For 10 crystals that contain hafnium, the minimum direct gaps listed here come from calculations with HSE03, carried out in the unnamed plane-wave code. Before these calculations, the crystal structures had been relaxed with a different method, PBEsol. The mean atomic mass listed in the table is not a result of the calculations. It follows directly from the chemical formula.

```
crystal     structure  minimum direct gap (eV)  mean atomic mass (u)
HfSiGe2O8        Cmm2                    3.898                  40.0
Ca2ZrHfO6      P4/mmm                    5.188                  44.6
Zr3HfO8         Pm-3m                    4.773                  48.3
BaSrHfTiO6       Pmmm                    3.780                  54.7
Ba2HfTiO6        Pmm2                    3.957                  59.7
Ba2HfTiO6      P4/mmm                    3.198                  59.7
Ce3HfO8          C2/m                    3.432                  60.6
Hf3SnO8          Pmm2                    4.214                  65.2
HfO2             I4/m                    5.880                  70.2
HfTiPb2O6       Fm-3m                    3.775                  73.7
```

In this set of crystals, the mean atomic mass does not appear to depend in any clear way on the minimum direct gap. Although HfSiGe2O8 and Ba2HfTiO6 (Pmm2) share almost the same minimum direct gap, namely 3.898 eV and 3.957 eV, they differ markedly in mean atomic mass, with 40.0 u and 59.7 u.